The following table contains the maximum gap near the Fermi level and change in volume per atom of 18 hydrogen-doped crystals that contain oxygen. None of the values are measured. They were obtained from calculations with PBE in VASP 6.6.1.

```
crystal    crystal structure                                                               defect  max. gap near the Fermi level (eV)  change in volume (%)
CaCd5O6                 C2/m                                            H-doped, cell of 24 atoms                                0.69                   1.3
Al2CuAgO4              P-6m2                                            H-doped, cell of 32 atoms                                0.72                   1.8
Mg4ZnO5                 C2/m                                            H-doped, cell of 30 atoms                                3.41                   1.8
CdO                rock salt                                            H-doped, cell of 32 atoms                                0.44                   0.6
K2TaBiO6               Fm-3m                                            H-doped, cell of 30 atoms                                1.70                   2.4
CeO2                  I4/mmm   H-doped, +1.6% biaxial strain in the (001) plane, cell of 24 atoms                                1.85                   0.3
YAuO2               P6_3/mmc  H-doped, −1.5% biaxial strain in the (0001) plane, cell of 32 atoms                                2.17                  -1.3
ZnCr2O4             I4_1/amd                                            H-doped, cell of 28 atoms                                0.42                  -0.7
GeSnO4                  Cmmm                                            H-doped, cell of 24 atoms                                1.21                   2.6
SnO2                P4_2/mnm                                            H-doped, cell of 24 atoms                                1.37                   2.2
LaYNb2O8                  C2                                            H-doped, cell of 24 atoms                                3.07                  -1.1
Sr2CaO3                P-3m1  H-doped, −2.4% biaxial strain in the (0001) plane, cell of 24 atoms                                3.18                   0.3
YNbO4                   P2/c                                            H-doped, cell of 24 atoms                                3.01                   0.0
Al2O3                   R-3c                                            H-doped, cell of 40 atoms                                5.18                   1.0
MgZnO2                  P3m1                                            H-doped, cell of 32 atoms                                1.57                   1.8
Ag2O                P4_2/nnm   H-doped, −1.6% biaxial strain in the (001) plane, cell of 24 atoms                                0.56                  -3.0
SiO2                      C2                                            H-doped, cell of 24 atoms                                3.66                   2.6
Cu2O                   Pn-3m                                            H-doped, cell of 24 atoms                                0.73                  -3.6
```

No clear connection between the maximum gap near the Fermi level and the change in volume per atom can be seen among these crystals. Although H-doped Al2CuAgO4 and H-doped Cu2O are almost equal in maximum gap near the Fermi level, at 0.72 eV and 0.73 eV, their change in volume per atom differs markedly: 1.8 % against -3.6 %.